Table of density of states near the Fermi level, surface energy and mean nearest-neighbour distance for films with (100) faces that contain nitrogen

This table collects density of states near the Fermi level, surface energy and mean nearest-neighbour distance for 6 films with (100) faces that contain nitrogen, all obtained from PBEsol calculations in the unnamed code.

```json
[
  {"crystal": "TiTa2Nb2N5(100)", "crystal structure": "C2/m", "film": "10.4 Å", "DOS within 0.2 eV of the Fermi level (states/eV per atom)": 0.4, "surface energy (J/m²)": 2.0, "mean nearest-neighbour distance (Å)": 2.08},
  {"crystal": "Ta2CN(100)", "crystal structure": "Imm2", "film": "6.0 Å", "DOS within 0.2 eV of the Fermi level (states/eV per atom)": 0.6, "surface energy (J/m²)": 3.2, "mean nearest-neighbour distance (Å)": 2.09},
  {"crystal": "Th2CoN3(100)", "crystal structure": "Immm", "film": "5.3 Å", "DOS within 0.2 eV of the Fermi level (states/eV per atom)": 0.7, "surface energy (J/m²)": 2.5, "mean nearest-neighbour distance (Å)": 2.06},
  {"crystal": "V8N(100)", "crystal structure": "P4_2/mnm", "film": "12.9 Å", "DOS within 0.2 eV of the Fermi level (states/eV per atom)": 1.1, "surface energy (J/m²)": 3.0, "mean nearest-neighbour distance (Å)": 2.18},
  {"crystal": "Ti5NbN6(100)", "crystal structure": "C2/m", "film": "13.5 Å", "DOS within 0.2 eV of the Fermi level (states/eV per atom)": 0.4, "surface energy (J/m²)": 2.9, "mean nearest-neighbour distance (Å)": 2.06},
  {"crystal": "Zr2N(100)", "crystal structure": "rutile", "film": "10.7 Å", "DOS within 0.2 eV of the Fermi level (states/eV per atom)": 0.9, "surface energy (J/m²)": 2.6, "mean nearest-neighbour distance (Å)": 2.22}
]
```

Sorting by mean nearest-neighbour distance shows a tendency: a larger mean nearest-neighbour distance is usually paired with a higher density of states near the Fermi level. The tendency does not hold for TiTa2Nb2N5(100) and Th2CoN3(100). Although TiTa2Nb2N5(100) has the larger mean nearest-neighbour distance, 2.08 Å against 2.06 Å, its density of states near the Fermi level of 0.4 states/eV per atom is lower than the 0.7 states/eV per atom of Th2CoN3(100).